Transverse speed of sound, Young's modulus, effective hole mass and Poisson's ratio for a set of crystals that contain mercury

Below, 11 crystals that contain mercury are compared by their transverse speed of sound, Young's modulus, effective hole mass and Poisson's ratio. Every entry is a calculated result, obtained with LDA in SIESTA 5.4.2.

| crystal | transverse speed of sound (km/s) | Young's modulus (GPa) | hole mass (mₑ) | Poisson's ratio |
|---|---|---|---|---|
| Zn2HgS3 (R3m) | 2.1 | 67 | 0.330 | 0.348 |
| ZnCdHgTe3 (P3m1) | 1.6 | 47 | 0.082 | 0.360 |
| ZnHgS2 (P6_3mc) | 1.9 | 58 | 0.194 | 0.361 |
| Mg2ZnHgTe3S (Pmm2) | 1.7 | 39 | 0.517 | 0.364 |
| MgCdHgTe3 (P3m1) | 1.5 | 35 | 0.121 | 0.371 |
| MgCd2HgTe4 (I-4) | 1.5 | 35 | 0.160 | 0.373 |
| MgHgS2 (P6_3mc) | 1.7 | 43 | 0.302 | 0.385 |
| MgHg2S3 (P3m1) | 1.6 | 42 | 0.143 | 0.389 |
| MgCdHgSe3 (P3m1) | 1.5 | 37 | 0.102 | 0.392 |
| MgHgS2 (R3m) | 1.7 | 42 | 0.262 | 0.392 |
| ZnCdHgS3 (P3m1) | 1.6 | 44 | 0.203 | 0.407 |

A larger effective hole mass usually goes together with a higher transverse speed of sound in this table. MgCd2HgTe4 and ZnCdHgTe3 run against this tendency. MgCd2HgTe4 has the larger effective hole mass (0.160 mₑ against 0.082 mₑ), yet its transverse speed of sound is lower (1.5 km/s against 1.6 km/s). The mean effective hole mass is 0.279 mₑ for the 7 crystals that contain sulfur. It is 0.116 mₑ for all other crystals in the table.